Table of distance to the site's neighbours and change in volume per atom for point defects in crystals that contain aluminium

Using SevenNet with SevenNet-0, I obtained the distance to the site's neighbours and change in volume per atom of 9 point defects in crystals that contain aluminium, listed in the table below.

| crystal | crystal structure | defect | mean distance to neighbours (Å) | change in volume (%) |
|---|---|---|---|---|
| AlGa2InO6 | R3 | Ti-doped, cell of 40 atoms | 2.02 | 0.39 |
| AlGa2N3 | P3m1 | 16.7% Zn | 2.06 | 1.25 |
| GaAlN2 | P3m1 | Pb-doped, cell of 36 atoms | 2.19 | 3.00 |
| AlInCu2O4 | R-3m | Hg-doped, cell of 32 atoms | 2.28 | 0.11 |
| AlCo | CsCl type | Mn-doped, cell of 32 atoms | 2.49 | 0.58 |
| Al2SbAs | R3m | Ga-doped, cell of 28 atoms | 2.59 | −0.07 |
| AlFe3 | Fm-3m | 12.5% Sn | 2.63 | 2.43 |
| PrYAl4 | F-43m | 25% Ge | 2.83 | −1.51 |
| Al | hcp | Mg-doped, cell of 48 atoms | 2.90 | 0.69 |

- The change in volume per atom ranges from −1.51 % for PrYAl4 with 25% Ge to 3.00 % for Pb-doped GaAlN2.
- In this table I see no clear relation between the distance to the site's neighbours and the change in volume per atom.
- The 3 crystals that contain gallium have a mean change in volume per atom of 1.55 %, compared with 0.37 % for the others.